Density of states near the Fermi level and work function of films with (001) faces

The table below lists the density of states near the Fermi level and work function of 9 films with (001) faces. All values were calculated with LDA in SIESTA. Before these calculations, the crystal structures were relaxed with PBEsol, which is another method.

```
crystal        crystal structure                     film  DOS within 0.2 eV of the Fermi level (states/eV per atom)  work function (eV)
NiPd(001)                   C2/m                    8.6 Å                                                        1.6               5.185
CoPt(001)                      –   9 Å, Pt at the surface                                                        1.3               5.383
AlCoRu(001)                 Cmcm                   10.6 Å                                                        1.3               4.883
Al2Ni(001)                     –  12 Å, Ni at the surface                                                        0.6               4.252
Ti2VC3(001)                 Immm                    4.5 Å                                                        0.5               3.733
TaGaAs(001)                   C2                   11.3 Å                                                        0.5               4.288
MgAl2Cu(001)                Cmcm                   10.7 Å                                                        0.4               4.168
Nb4GaSe8(001)              F-43m                   15.5 Å                                                        0.4               4.970
CuAu2(001)                  C2/c                    4.6 Å                                                        0.3               5.714
```

Among these crystals, the work function is largest for CuAu2(001) (5.714 eV) and smallest for Ti2VC3(001) (3.733 eV). For this set of crystals, the work function does not follow the density of states near the Fermi level in any obvious way.